### Calculated density and Poisson's ratio of crystals that contain copper

For 16 crystals that contain copper we collect here the density and Poisson's ratio, obtained from calculations with r2SCAN in the unnamed code.

```
crystal             density (g/cm³)  Poisson's ratio
BaSrCu2Ge6 (Amm2)               6.4             0.27
TiAlCu (I4mm)                   5.4             0.28
YCu (CsCl type)                 6.1             0.29
Al2CuIr (P4/mmm)                9.8             0.29
Lu2Ga8Cu (P4/mmm)               8.3             0.29
AlCuSe2 (I-42d)                 4.8             0.31
AlGaCu2O4 (R-3m)                5.7             0.32
AlCu (R-3m)                     5.6             0.32
In2Cu2Se3S (C2)                 5.5             0.33
GaCdCuS3 (Cm)                   4.6             0.33
Cu2PtRh (P4mm)                 13.5             0.34
Cu2HgSnTeSeS2 (Cm)              6.1             0.34
Al2CuRh (Heusler)               7.0             0.34
Cu3Ag3Sn2 (P-6m2)               9.4             0.35
AlCuRu2 (I-4m2)                 9.3             0.36
Cu2Se (Pn-3m)                   4.9             0.50
```

No clear connection between the density and the Poisson's ratio emerges from these data. The Poisson's ratio is highest for Cu2Se (0.50) and lowest for BaSrCu2Ge6 (0.27).